# Calculated change in volume per atom and distance to the site's neighbours for aluminium-doped crystals that contain oxygen

This data set lists the change in volume per atom and distance to the site's neighbours of 14 aluminium-doped crystals that contain oxygen, all calculated with MACE-MPA-0 in MACE 0.3.16.

<table>
<tr><th>crystal</th><th>crystal structure</th><th>defect</th><th>change in volume (%)</th><th>mean distance to neighbours (Å)</th></tr>
<tr><td>Mg2SiSnO6</td><td>R3</td><td>Al-doped, cell of 40 atoms</td><td>-1.220</td><td>1.9958</td></tr>
<tr><td>Zn2CdO3</td><td>P3m1</td><td>Al-doped, cell of 24 atoms</td><td>-3.715</td><td>1.7982</td></tr>
<tr><td>SiGeSn2O8</td><td>Cmm2</td><td>Al-doped, cell of 24 atoms</td><td>-4.127</td><td>1.9453</td></tr>
<tr><td>SiGe3O8</td><td>Cmmm</td><td>Al-doped, cell of 24 atoms</td><td>-0.932</td><td>1.9045</td></tr>
<tr><td>TiSnO4</td><td>F-43m</td><td>Al-doped, cell of 24 atoms</td><td>-1.043</td><td>1.7553</td></tr>
<tr><td>GeSn3O8</td><td>Pmmm</td><td>Al-doped, cell of 24 atoms</td><td>-3.535</td><td>1.9780</td></tr>
<tr><td>ScGa2InO6</td><td>R3</td><td>Al-doped, cell of 40 atoms</td><td>-1.861</td><td>1.9950</td></tr>
<tr><td>SiCO4</td><td>P1</td><td>Al-doped, cell of 24 atoms</td><td>6.128</td><td>1.7563</td></tr>
<tr><td>TiZn2O4</td><td>P4_122</td><td>Al-doped, cell of 28 atoms</td><td>-1.336</td><td>1.8294</td></tr>
<tr><td>HfTiGe2O8</td><td>I-4m2</td><td>Al-doped, cell of 24 atoms</td><td>-0.123</td><td>1.7868</td></tr>
<tr><td>Mg5Zn3O8</td><td>C2/m</td><td>Al-doped, cell of 32 atoms</td><td>0.331</td><td>1.9733</td></tr>
<tr><td>CdO</td><td>wurtzite</td><td>Al-doped, cell of 36 atoms</td><td>-2.510</td><td>1.8189</td></tr>
<tr><td>MgTiB2O6</td><td>R-3</td><td>Al-doped, cell of 40 atoms</td><td>-0.294</td><td>1.9523</td></tr>
<tr><td>LiTaO3</td><td>R3c</td><td>Al-doped, cell of 40 atoms</td><td>-1.349</td><td>1.9631</td></tr>
</table>

The distance to the site's neighbours ranges from 1.7553 Å for Al-doped TiSnO4 to 1.9958 Å for Al-doped Mg2SiSnO6. In this table, the change in volume per atom and the distance to the site's neighbours show no clear relation to each other. For the 3 crystals in the table that contain magnesium, the distance to the site's neighbours averages 1.9738 Å, while the remaining crystals average 1.8664 Å.